This table gives calculated values, not measured ones: the distance to the site's neighbours and change in volume per atom of 12 point defects in crystals that contain copper, obtained with PBE in VASP.

\begin{tabular}{lrrrr}
\hline
crystal & crystal structure & defect & mean distance to neighbours (Å) & change in volume (\%) \\
\hline
CuO & P4\_2/mmc & Li-doped, cell of 32 atoms & 2.03 & -0.7 \\
Ba2YCu3O7 & Pmmm & 7.14\% Cl & 2.32 & 15.7 \\
ZnBe4Cu & F-43m & 25\% Pt & 2.57 & 1.4 \\
GaInCu2O4 & Pnnm & 12.5\% Cl & 2.58 & 6.2 \\
Al6Cu2Ru & P-3m1 & Pd-doped, cell of 36 atoms & 2.59 & 0.2 \\
Ti2CuS4 & spinel & 6.25\% Cl & 2.59 & 0.7 \\
MgCuPI & Pmm2 & 12.5\% Te & 2.71 & 2.2 \\
Al2CuIr & Pmmm & 6.25\% Si, −3\% biaxial strain in the (100) plane & 2.77 & 1.0 \\
Al5Cu3 & Pm & 8.33\% Ag & 2.79 & 1.4 \\
Ti2Al3Cu & Cm & 8.33\% Zn & 2.79 & -0.2 \\
InCuPt2 & P4/mmm & 12.5\% Sn & 2.82 & 0.1 \\
TiCu & Amm2 & 8.33\% Zr & 2.84 & 1.8 \\
\hline
\end{tabular}

Across these crystals, knowing the distance to the site's neighbours tells little about the change in volume per atom. Li-doped CuO marks the lower end of the distance to the site's neighbours values with 2.03 Å, and TiCu with 8.33% Zr the upper end with 2.84 Å.